Crystals that contain aluminium: calculated densities of states near the Fermi level

This table holds calculated values, not measured ones: the densities of states near the Fermi level of 8 crystals that contain aluminium, obtained with PBE in ABINIT 10.8.3. The crystal structures used here had already been relaxed with PBEsol. The column for mean atomic mass needs no calculation. It follows from the formula of each crystal.

| crystal | structure | DOS within 0.2 eV of the Fermi level (states/eV per atom) | mean atomic mass (u) |
|---|---|---|---|
| Ti2AlSn | P6_3/mmc | 0.89 | 60.36 |
| Al2CoRh | P4/mmm | 0.35 | 53.95 |
| AlNi | R-3m | 0.39 | 42.84 |
| AlB2 | P6/mmm | 0.12 | 16.20 |
| Zr4AlPb | P-6m2 | 0.83 | 99.85 |
| Al4Co3 | Cm | 0.63 | 40.68 |
| AlBSbN | R3m | 0.14 | 43.39 |
| AlMoC | P31m | 0.65 | 44.98 |

On the whole, the density of states near the Fermi level is higher where the mean atomic mass is higher, though not in every case. Compare Al2CoRh with Al4Co3. Although Al2CoRh has the higher mean atomic mass, 53.95 u against 40.68 u, its density of states near the Fermi level of 0.35 states/eV per atom is lower than that of Al4Co3, 0.63 states/eV per atom. The density of states near the Fermi level ranges from 0.12 states/eV per atom for AlB2 to 0.89 states/eV per atom for Ti2AlSn.